For 10 films with (11-20) faces we have calculated the minimum direct gap and electron affinity with optB86b-vdW, and the runs were done in VASP 6.6.1. The results are tabulated below. The geometries used here come from an earlier relaxation with PBE.

```
crystal                crystal structure                     film  minimum direct gap (eV)  electron affinity (eV)
La2SO2(11-20)                      P-3m1                    4.1 Å                      2.8                    2.15
Pb5TeS4(11-20)                      R-3m                    4.3 Å                      1.6                    3.37
SiGe3(11-20)                        P3m1         12.0 Å, H-capped                      0.9                    3.72
ZnBeO2(11-20)                       P3m1                    8.9 Å                      2.4                    3.79
CdSnTe2(11-20)                      R-3m                    4.4 Å                      1.3                    4.25
Ga5In10Sb4As11(11-20)                  –  11 Å, Sb at the surface                      0.5                    4.29
Si2GeC(11-20)                       P3m1                    7.1 Å                      0.4                    4.52
Cd2SeS(11-20)                       R-3m                    4.0 Å                      1.0                    4.52
LiGaTe2(11-20)                         –  11 Å, Te at the surface                      0.6                    4.70
InN(11-20)                      wurtzite                    9.0 Å                      0.4                    5.19
```

SiGe3(11-20) and ZnBeO2(11-20) have almost the same electron affinity (3.72 eV and 3.79 eV), yet their values of minimum direct gap differ clearly: 0.9 eV against 2.4 eV. Taken across the table, the crystals with the larger electron affinity mostly show the smaller minimum direct gap.

CdSnTe2(11-20) goes against this: its electron affinity is larger than that of SiGe3(11-20) (4.25 eV against 3.72 eV), yet its minimum direct gap is larger (1.3 eV against 0.9 eV). Averaged over the 3 crystals that contain sulfur, the minimum direct gap is 1.8 eV. For the remainder the average is 0.9 eV.